# Change in volume per atom and density of states near the Fermi level for a set of point defects in crystals that contain cobalt

This table contains the change in volume per atom and density of states near the Fermi level of 10 point defects in crystals that contain cobalt. All values were obtained from calculations with r2SCAN+rVV10 in the unnamed code.

| crystal | crystal structure | defect | change in volume (%) | DOS within 0.4 eV of the Fermi level (states/eV per atom) |
|---|---|---|---|---|
| Co2B | I4/mcm | Al-doped, cell of 24 atoms | 4.59 | 0.69 |
| YGa5Co | P4/mmm | Pd-doped, cell of 28 atoms | 1.94 | 0.30 |
| Al3Co | P4/mmm | Au-doped, cell of 32 atoms | 1.91 | 0.42 |
| CoPtO2 | R-3m | 25% Ag | 1.64 | 0.19 |
| Co5NiS8 | F-43m | Au-doped, cell of 56 atoms | 1.54 | 0.57 |
| Co | hcp | As-doped, cell of 36 atoms | 1.15 | 0.81 |
| CoNiGe2 | Pmc2_1 | 12.5% Li | 0.60 | 0.34 |
| Co4RuSi10 | Immm | Fe-doped, cell of 30 atoms | 0.11 | 0.37 |
| FeCo2Ge | Heusler | Ga-doped, cell of 32 atoms | −0.34 | 0.21 |
| CoCuSn4 | P4/mmm | Ni-doped, cell of 24 atoms | −1.20 | 0.40 |

The density of states near the Fermi level does not appear to follow the change in volume per atom in any consistent way across this set of crystals.